This table gives calculated values of the net spin moment per atom and electron affinity for 8 films that contain fluorine. The calculations used PBEsol and were carried out in GPAW.

| crystal | crystal structure | film | net moment per atom (μB) | electron affinity (eV) |
|---|---|---|---|---|
| FeF2(001) | rutile | 5.6 Å | 1.3 | 4.359 |
| CrF3(10-10) | R-3c | 7.1 Å | 0.8 | 5.806 |
| AlFeF5(100) | Immm | 9.0 Å | 0.6 | 4.325 |
| CdCoF4(010) | Cmmm | 6.9 Å | 0.5 | 5.381 |
| MgCoF4(010) | Cmmm | 6.6 Å | 0.5 | 5.063 |
| Cs2NaFeF6(110) | Fm-3m | 9.2 Å | 0.5 | 4.829 |
| TiInF4(110) | P-43m | 7.2 Å | 0.2 | 2.935 |
| NaMoF6(001) | Fm-3m | 4.2 Å | 0.1 | 5.129 |

Within this table, the net spin moment per atom and the electron affinity show no clear relation to each other. The largest net spin moment per atom in the table belongs to FeF2(001), with 1.3 μB. The smallest net spin moment per atom is that of NaMoF6(001), with 0.1 μB. The 3 crystals that contain iron have a mean net spin moment per atom of 0.8 μB, while the remaining crystals have a mean of 0.4 μB.